## Computed Young's modulus and elastic constant C33 for crystals of space group P4/mmm

The table lists the Young's modulus and elastic constant C33 of 18 crystals of space group P4/mmm, calculated with MACE-MPA-0 in MACE 0.3.16.

| crystal | Young's modulus (GPa) | C33 (GPa) |
|---|---|---|
| CoCu9Pt2 | 150 | 183.83 |
| BaTa2PbO6 | 177 | 292.73 |
| Ba3ZnP2Te | 45 | 68.01 |
| ZnAlPt6 | 198 | 274.26 |
| Sr2ZrHfO6 | 234 | 324.26 |
| Na6BiAs | 25 | 21.58 |
| TiAl2Ru3 | 296 | 401.54 |
| Mn2FeSnC | 192 | 294.26 |
| MgZr2N3Cl | 183 | 398.90 |
| SmTiSO2 | 139 | 199.83 |
| TiTaCN | 447 | 622.20 |
| TaAl2Rh | 162 | 191.29 |
| Co2RhW | 402 | 471.59 |
| TaAlIr2 | 324 | 388.76 |
| Na2TiMoO6 | 236 | 304.91 |
| Rb2TaNbO6 | 277 | 344.82 |
| Al2CoPt | 185 | 225.88 |
| Fe9Ni2Pt | 175 | 221.47 |

Of the crystals listed, TiTaCN has the highest Young's modulus, at 447 GPa, and Na6BiAs the lowest Young's modulus, at 25 GPa. Crystals with a higher Young's modulus tend to have a higher elastic constant C33 as well. An exception is Na2TiMoO6: its Young's modulus is higher than that of MgZr2N3Cl (236 GPa against 183 GPa), yet its elastic constant C33 is lower (304.91 GPa against 398.90 GPa). A further exception is Al2CoPt. Its Young's modulus of 185 GPa is higher than that of BaTa2PbO6 (177 GPa), yet its elastic constant C33 of 225.88 GPa is lower than the 292.73 GPa of BaTa2PbO6.